## Lattice parameter a, maximum zone-centre phonon frequency without LO shift, minimum optical phonon frequency and density of crystals of space group P-62m that contain bismuth

Data: lattice parameter a, maximum zone-centre phonon frequency without LO shift, minimum optical phonon frequency and density of 6 crystals of space group P-62m that contain bismuth, each value calculated in UPET 0.3.1 with PET-OMat-S.

```
crystal     a (Å)  max. phonon at Γ, no LO shift (cm⁻¹)  min. optical phonon at Γ (cm⁻¹)  density (g/cm³)
LaHf3Bi5    9.640                                   151                             12.2             7.77
Ba2NaLiBi2  8.584                                   249                             42.9             5.51
Li6CoBi2    7.887                                   385                             29.2             4.90
Zr6GeBi2    7.750                                   277                             73.2             8.37
MnFeBi      7.327                                   209                            -53.9             9.89
ZrRuBi      6.981                                   210                            -69.7            10.85
```

Crystals with a higher density mostly have a smaller lattice parameter a. Compare LaHf3Bi5 with Li6CoBi2: the density is 7.77 g/cm³ and 4.90 g/cm³, so LaHf3Bi5 has the higher density. The lattice parameter a of LaHf3Bi5 (9.640 Å) is nevertheless larger than that of Li6CoBi2 (7.887 Å). In the table, LaHf3Bi5 has the largest lattice parameter a, at 9.640 Å, and ZrRuBi has the smallest lattice parameter a, at 6.981 Å.

Negative values in the phonon table are to be read as imaginary frequencies. They indicate that this form of the structure is not stable.